Listed below are the calculated band gaps of 19 crystals of two elements. The calculations were done with PBEsol+D3 in GPAW. Before these calculations, the structures were relaxed with a different method, PBE+D3(BJ). No calculation is needed for the mean atomic mass, which follows from the formula.

| crystal | band gap (eV) | mean atomic mass (u) |
|---|---|---|
| BiI3 (R-3) | 2.283 | 147.4 |
| In2Te3 (R-3m) | 0.000 | 122.5 |
| Cu3Bi2 (P-3m1) | 0.000 | 121.7 |
| InTe (R3m) | 0.145 | 121.2 |
| Bi2S3 (R-3m) | 0.443 | 102.8 |
| GaTe (P-6m2) | 0.194 | 98.7 |
| InSe (R3m) | 0.202 | 96.9 |
| Sb2Se3 (Pnma) | 0.759 | 96.1 |
| InBr3 (C2/m) | 2.310 | 88.6 |
| GaSe (P-6m2) | 0.702 | 74.3 |
| SnO (P4/nmm) | 0.000 | 67.4 |
| CdCl2 (R-3m) | 3.322 | 61.1 |
| SnS2 (CdI2 type) | 1.094 | 60.9 |
| GaS (P6_3mc) | 1.442 | 50.9 |
| GaS (P-6m2) | 1.449 | 50.9 |
| Se3S5 (Cm) | 0.000 | 49.7 |
| CuCl2 (R-3m) | 0.000 | 44.8 |
| CuCl2 (fluorite) | 0.000 | 44.8 |
| SiP (Cmc2_1) | 0.887 | 29.5 |

The series GaS (P-6m2) 1.449 eV, GaSe 0.702 eV, GaTe 0.194 eV differs in a single element, taken from successive rows of one group, and the band gap drops steadily along it. In this table, the band gap and the mean atomic mass show no clear relation to each other. BiI3 and InBr3 have nearly the same band gap (2.283 eV and 2.310 eV), but their mean atomic mass differs clearly: 147.4 u for BiI3 and 88.6 u for InBr3. The mean band gap is 0.000 eV for the 3 crystals that contain copper and 0.952 eV for all other entries.